The table below lists the change in volume per atom, distance to the site's neighbours and substitution energy of 9 point defects in crystals that contain arsenic, calculated with SevenNet-0 in SevenNet.

| crystal | crystal structure | defect | change in volume (%) | mean distance to neighbours (Å) | substitution energy (eV) |
|---|---|---|---|---|---|
| Ga3AlAs4 | P-4m2 | Fe-doped, +1% biaxial strain in the (001) plane, cell of 32 atoms | -1.563 | 2.3074 | 1.6 |
| AlGa2As3 | Imm2 | In-doped, cell of 30 atoms | 1.472 | 2.6328 | 0.3 |
| Ga3InAs4 | P-43m | Cd-doped, cell of 32 atoms | 1.500 | 2.6480 | 0.5 |
| Ti2NbAs2C | P3m1 | Zr-doped, cell of 24 atoms | 1.537 | 2.6741 | -0.2 |
| AlIn5As2P4 | Cm | Pb-doped, cell of 36 atoms | 1.277 | 2.7350 | 0.8 |
| Zn2GeSnAs4 | I-4 | Pb-doped, cell of 40 atoms | 0.875 | 2.7588 | 0.8 |
| Nb4AsP3 | Pmm2 | Te-doped, cell of 32 atoms | 1.404 | 2.7835 | 0.9 |
| In2SbAs | R3m | Sn-doped, cell of 28 atoms | 0.708 | 2.8309 | 0.4 |
| Ge3As4 | I-43d | Ce-doped, cell of 28 atoms | 5.605 | 2.8600 | -2.0 |

At the top of the range in substitution energy sits Fe-doped Ga3AlAs4 with 1.6 eV, and at the bottom Ce-doped Ge3As4 with -2.0 eV. In most cases, the crystal with the larger change in volume per atom has the lower substitution energy. An example that does not fit is Te-doped Nb4AsP3, whose change in volume per atom (1.404 %) is larger than that of Sn-doped In2SbAs (0.708 %), although its substitution energy (0.9 eV) is higher than that of Sn-doped In2SbAs (0.4 eV). The defects are neutral, and their energies are for atoms exchanged with the pure elements.